The following values of ionisation energy and electron affinity were obtained by calculation for 7 films with (010) faces. All calculations used PW91 as implemented in GPAW. Before these calculations, the structures were relaxed with PBE, which is not the method used here.

| crystal | crystal structure | film | ionisation energy (eV) | electron affinity (eV) |
|---|---|---|---|---|
| MgZnCd2Te4(010) | Cm | 11.5 Å | 5.416 | 3.85 |
| ZnCd3Te2Se2(010) | Cm | 6.6 Å | 5.471 | 3.94 |
| GaInAsP(010) | Cm | 10.3 Å | 4.996 | 3.98 |
| Al2GaAs2P(010) | – | 12 Å, P at the surface | 5.310 | 4.23 |
| Sb4Te3S3(010) | C2/m | 6.1 Å | 4.496 | 4.39 |
| Ta2AsP(010) | Imm2 | 3.4 Å | 4.819 | 4.74 |
| TaNbAsP(010) | Imm2 | 3.4 Å | 4.893 | 4.77 |

Among these crystals the electron affinity is largest for TaNbAsP(010) (4.77 eV) and smallest for MgZnCd2Te4(010) (3.85 eV). As a tendency, the crystals whose ionisation energy is higher show a smaller electron affinity. Against the tendency, TaNbAsP(010) shows a higher ionisation energy than Sb4Te3S3(010) (4.893 eV against 4.496 eV) together with a larger electron affinity (4.77 eV against 4.39 eV). The mean electron affinity is 4.06 eV among the 3 crystals that contain tellurium and 4.43 eV among the remainder.